# Band gaps of crystals of space group P3m1

Here we compare band gaps for 9 crystals of space group P3m1. The values come from calculations with LDA (VWN), run in FLEUR. Structure relaxation was done separately, with PBE+D3(BJ). Mean atomic mass needs no calculation. The formula alone gives it.

```
crystal     band gap (eV)  mean atomic mass (u)
WMoTe2Se2           0.381                 115.5
BiTeI               1.036                 154.5
GeSnSeS3            0.000                  61.1
W2TeSe3             0.700                 122.0
ZrHfTeSeS2          0.000                  90.1
Hf4TeSe6S           0.000                 112.3
TiReSeS3            0.000                  68.2
W4TeSe7             0.642                 118.0
W4Se3S5             0.671                  94.4
```

The 5 crystals that contain sulfur have a mean band gap of 0.134 eV. The others average 0.690 eV. Crystals with a larger band gap mostly have a higher mean atomic mass as well. The trend is not strict. Not every crystal fits. W4Se3S5 has a larger band gap than WMoTe2Se2 (0.671 eV against 0.381 eV), but a lower mean atomic mass (94.4 u against 115.5 u).

Whether each crystal can be made is a separate question. Calculations like these leave it open. Some of the crystals exist only on paper.